For 7 crystals of space group I4mm that contain oxygen, the mean nearest-neighbour distance and lattice parameter c were calculated with revPBE, using SIESTA 5.4.2, and are collected in the following table.

| crystal | mean nearest-neighbour distance (Å) | c (Å) |
|---|---|---|
| HfMoO5 | 1.88 | 9.691 |
| VMoO5 | 1.83 | 8.961 |
| ZrWO5 | 1.89 | 9.774 |
| SrZnOsO4 | 2.03 | 12.855 |
| TiWO5 | 1.87 | 9.307 |
| TaNbO5 | 1.92 | 9.620 |
| SrTaZnO4 | 2.05 | 13.169 |

Where the lattice parameter c is larger, the mean nearest-neighbour distance is mostly larger too. Against this tendency, HfMoO5 has a larger lattice parameter c than TaNbO5 (9.691 Å against 9.620 Å) and still a smaller mean nearest-neighbour distance (1.88 Å against 1.92 Å). The mean nearest-neighbour distance ranges from 1.83 Å for VMoO5 to 2.05 Å for SrTaZnO4.